# Computed densities of states near the Fermi level of crystals that contain copper

Here are 11 crystals that contain copper with their densities of states near the Fermi level. None of these numbers were measured. They come from LDA calculations run in GPAW 26.7.0. A separate method, r2SCAN, was used earlier to relax the crystal structures. One column needs no calculation. The mean atomic mass comes straight from the formula.

<table>
<tr><th>crystal</th><th>structure</th><th>mean atomic mass (u)</th><th>DOS within 0.2 eV of the Fermi level (states/eV per atom)</th></tr>
<tr><td>In4CuAu</td><td>P4/mmm</td><td>120.0</td><td>0.346</td></tr>
<tr><td>CuAg2Sn</td><td>P3m1</td><td>99.5</td><td>0.354</td></tr>
<tr><td>Ba2CuTeSe6</td><td>I4/m</td><td>94.0</td><td>0.247</td></tr>
<tr><td>NiCu2Ag3Sn2</td><td>Pmm2</td><td>93.4</td><td>0.346</td></tr>
<tr><td>Cu2AgSn</td><td>Heusler</td><td>88.4</td><td>0.220</td></tr>
<tr><td>Nb2AlCu</td><td>Pmmm</td><td>69.1</td><td>0.648</td></tr>
<tr><td>Al3Cu2Ir</td><td>Fmm2</td><td>66.7</td><td>0.332</td></tr>
<tr><td>Cu3AsS4</td><td>P-43m</td><td>49.2</td><td>0.322</td></tr>
<tr><td>Al5Ni3CuRh</td><td>P4mm</td><td>47.7</td><td>0.357</td></tr>
<tr><td>AlCu</td><td>WC type</td><td>45.3</td><td>0.243</td></tr>
<tr><td>CuSiP2</td><td>I-42d</td><td>38.4</td><td>0.540</td></tr>
</table>

Does the density of states near the Fermi level follow the mean atomic mass here? Not in any clear way.